We calculate the mean nearest-neighbour distance and density of states near the Fermi level of 18 crystals that contain silicon with PBEsol, using VASP 6.6.1, and collect the results in the table below. We compute the mean atomic mass from the formula rather than from the simulations.

```
crystal	structure	mean atomic mass (u)	mean nearest-neighbour distance (Å)	DOS within 0.2 eV of the Fermi level (states/eV per atom)
LaIn2SiGe	I4mm	93.9	2.74	0.577
TiNbV2Si4	Pmm2	44.4	2.55	0.574
TiWSi2	R-3m	72.0	2.50	0.573
Hf2TiVSi4	Pmmm	71.0	2.57	0.566
ZrTi2NbSi4	Pmmm	49.0	2.61	0.559
ZrHfCo4Si4	P4/mmm	61.8	2.34	0.514
ZrNb3Si4	Pmm2	60.3	2.60	0.476
CdNi2SiO6	P-3m1	35.4	1.88	0.445
HfNiRuSi2	Cccm	78.9	2.39	0.417
YVCu2Si4	P4mm	47.4	2.49	0.377
Nb2PtSi2	Immm	87.4	2.47	0.353
ZrTiVSi6	P2	39.8	2.54	0.348
ZrSi3Ge2C2	P3m1	43.1	2.13	0.335
NbAlSiC	R3m	40.0	2.24	0.282
W2Si3C5	R3m	51.2	1.92	0.274
Si2C	P3m1	22.7	1.96	0.202
CoNiPtSi6	Imm2	53.5	2.33	0.152
Si5Ge4Sn	R3m	55.0	2.41	0.098
```

LaIn2SiGe gives the highest density of states near the Fermi level, 0.577 states/eV per atom. At the other end, Si5Ge4Sn gives 0.098 states/eV per atom. The table shows a tendency for the mean nearest-neighbour distance to increase with the density of states near the Fermi level.

CdNi2SiO6 departs from this tendency. Its density of states near the Fermi level is higher than that of Si5Ge4Sn (0.445 states/eV per atom against 0.098 states/eV per atom), but its mean nearest-neighbour distance is smaller (1.88 Å against 2.41 Å). Averaging over the 5 crystals that contain titanium, we obtain a density of states near the Fermi level of 0.524 states/eV per atom. The remaining crystals average 0.346 states/eV per atom.